The values below are calculated with PBEsol in VASP and cover the mean nearest-neighbour distance and maximum atomic spin moment of 10 crystals of space group Imm2.

| crystal | mean nearest-neighbour distance (Å) | max. spin moment of an atom (μB) |
|---|---|---|
| LaSmCu2Rh2 | 2.693 | 5.4 |
| Fe3CoB4 | 1.950 | 1.5 |
| CuIrF8 | 1.841 | 1.2 |
| CrMo2CN2 | 2.062 | 2.2 |
| CrW2CN2 | 2.069 | 2.3 |
| CuRhF8 | 1.820 | 1.1 |
| Mn2CdSe2S | 2.453 | 4.3 |
| Mg2Cu2SiGeO8 | 1.808 | 0.6 |
| MnFeNi2 | 2.450 | 2.3 |
| Zr2TaRuO8 | 2.012 | 0.8 |

Crystals with a larger mean nearest-neighbour distance tend to have a larger maximum atomic spin moment as well, although the trend is not strict. Zr2TaRuO8 departs from this trend: its mean nearest-neighbour distance is larger than that of CuIrF8 (2.012 Å against 1.841 Å), yet its maximum atomic spin moment is smaller (0.8 μB against 1.2 μB).

Although the mean nearest-neighbour distance of Mn2CdSe2S (2.453 Å) is close to that of MnFeNi2 (2.450 Å), the two differ clearly in maximum atomic spin moment, with 4.3 μB and 2.3 μB. LaSmCu2Rh2 has the largest mean nearest-neighbour distance in the table (2.693 Å), and Mg2Cu2SiGeO8 has the smallest mean nearest-neighbour distance (1.808 Å).